Defect formation energy, outward shift of the neighbours, maximum shift of a host atom and density of states near the Fermi level of point defects in crystals that contain nitrogen: calculated values

The following table holds the defect formation energy, outward shift of the neighbours, maximum shift of a host atom and density of states near the Fermi level of 10 point defects in crystals that contain nitrogen. The values come from calculations in VASP with PBE.

| crystal | crystal structure | defect | defect formation energy (eV) | mean outward shift of neighbours (Å) | max. shift of a host atom (Å) | DOS within 0.4 eV of the Fermi level (states/eV per atom) |
|---|---|---|---|---|---|---|
| In2AsN | R3m | In-on-As antisite, cell of 28 atoms | 0.52 | -0.275 | 0.88 | 0.2 |
| CaRuN2 | R3m | Ca vacancy, cell of 27 atoms | 2.25 | -0.111 | 0.34 | 0.6 |
| Ti3CN2 | P-3m1 | N-on-C antisite, cell of 24 atoms | -1.63 | 0.008 | 0.01 | 0.4 |
| TaNbN2 | P-6m2 | N vacancy (next to 6 Ta), cell of 31 atoms | 4.62 | 0.010 | 0.02 | 0.2 |
| ZrHfN2 | I4_1/amd | N vacancy, cell of 31 atoms | 3.12 | 0.024 | 0.04 | 0.3 |
| Ti2NbMoN4 | P3m1 | N vacancy (next to 6 Ti), cell of 31 atoms | 3.32 | 0.051 | 0.06 | 0.5 |
| W3MoN4 | Cm | W vacancy (site 3 of 3), cell of 23 atoms | -2.30 | 0.065 | 0.09 | 0.4 |
| WN | wurtzite | W vacancy, cell of 35 atoms | 1.64 | 0.067 | 0.27 | 0.6 |
| HfWN2 | P-6 | W vacancy (site 3 of 3), cell of 35 atoms | 1.26 | 0.109 | 0.15 | 0.2 |
| Zr2HfN3 | I4/mmm | Hf vacancy, cell of 29 atoms | 2.14 | 0.130 | 0.14 | 0.3 |

The table shows no clear relation between the outward shift of the neighbours and the maximum shift of a host atom. Of all entries, the Hf vacancy in Zr2HfN3 has the largest outward shift of the neighbours (0.130 Å) and the In-on-As antisite in In2AsN the smallest outward shift of the neighbours (-0.275 Å). Defect energies are given for neutral defects, with atoms exchanged with the pure elements.